### Change in volume per atom and distance to the site's neighbours of point defects in crystals that contain gadolinium

For 6 point defects in crystals that contain gadolinium, the change in volume per atom and distance to the site's neighbours were calculated with SevenNet-l3i5. The calculations were run in SevenNet, and the results are collected in the table.

<table>
<tr><th>crystal</th><th>crystal structure</th><th>defect</th><th>change in volume (%)</th><th>mean distance to neighbours (Å)</th></tr>
<tr><td>GdH2</td><td>fluorite</td><td>25% Lu</td><td>-3.32</td><td>2.1967</td></tr>
<tr><td>GdO</td><td>zinc blende</td><td>La-doped, cell of 32 atoms</td><td>-1.40</td><td>2.7759</td></tr>
<tr><td>GdMgGa</td><td>P-62m</td><td>11.1% Si</td><td>-0.77</td><td>3.0041</td></tr>
<tr><td>LiGdSO</td><td>P4/nmm</td><td>25% Zn, −0.5% biaxial strain in the (001) plane</td><td>1.07</td><td>2.5710</td></tr>
<tr><td>GdTaO4</td><td>C2/c</td><td>S-doped, cell of 24 atoms</td><td>6.34</td><td>2.3636</td></tr>
<tr><td>GdRu2Si2</td><td>I4/mmm</td><td>25% Au</td><td>2.22</td><td>2.5220</td></tr>
</table>

The distance to the site's neighbours of GdMgGa with 11.1% Si, 3.0041 Å, is the largest value in the table. At the other end, 2.1967 Å is obtained for GdH2 with 25% Lu. No clear relation between change in volume per atom and distance to the site's neighbours is seen in this table.